The table lists the density and Poisson's ratio of 11 crystals that contain hafnium, calculated with MACE-MPA-0+D3(BJ) in MACE.

```
crystal,density (g/cm³),Poisson's ratio
ZrHf2TiS8 (P2/m),4.919,0.2564
Hf2GeN2O3 (Cmc2_1),7.962,0.2895
Hf3TiO8 (P-43m),9.193,0.4229
HfTiSn2O8 (Imm2),6.834,0.3010
Ba3HfTi2O9 (Amm2),6.696,0.2324
BaHfP2O8 (P-3m1),4.591,0.2619
Hf2SiGeO8 (P-1),7.791,0.2725
CeHfO4 (P4/mmm),8.801,0.3487
HfPtSe4 (P2/m),8.398,0.3172
Hf3PtSe5S3 (P3m1),7.522,0.2892
Hf2TiSnO8 (P2),6.739,0.3750
```

The density of Hf3TiO8, 9.193 g/cm³, is the maximum of the set. The minimum, 4.591 g/cm³, belongs to BaHfP2O8. The data show a general trend of density rising with Poisson's ratio. Compared with Hf2GeN2O3, Hf2TiSnO8 has a higher Poisson's ratio (0.3750 against 0.2895), while its density is lower (6.739 g/cm³ against 7.962 g/cm³).